**The band gap, electron affinity and ionisation energy of films that contain oxygen**

This section treats 7 films that contain oxygen. The table gives their band gap, electron affinity and ionisation energy, each computed with PBEsol in Quantum ESPRESSO. Before these calculations, we relax the crystal structures with r2SCAN.

```
crystal       crystal structure    film  band gap (eV)  electron affinity (eV)  ionisation energy (eV)
Li2O(111)          antifluorite   5.3 Å          2.897                     1.0                    3.91
HfSiO4(010)                Cmmm   6.6 Å          2.182                     5.1                    7.28
TiO2(010)                  Pbcn   8.4 Å          2.632                     4.5                    7.15
NaNO2(110)                 Imm2  15.2 Å          2.341                     3.3                    5.67
Al2O3(100)                 C2/m  17.4 Å          4.397                     2.4                    6.82
SiO2(110)                C222_1  13.2 Å          1.791                     4.5                    6.33
NaCNO(11-20)                R3m   5.2 Å          4.434                     1.5                    5.98
```

The electron affinity and the ionisation energy largely move together: where the electron affinity is larger, the ionisation energy is usually higher too. Compare NaNO2(110) with Al2O3(100). The electron affinity of NaNO2(110) is larger (3.3 eV against 2.4 eV), while its ionisation energy is lower (5.67 eV against 6.82 eV). The ionisation energy spans a range from 3.91 eV for Li2O(111) to 7.28 eV for HfSiO4(010).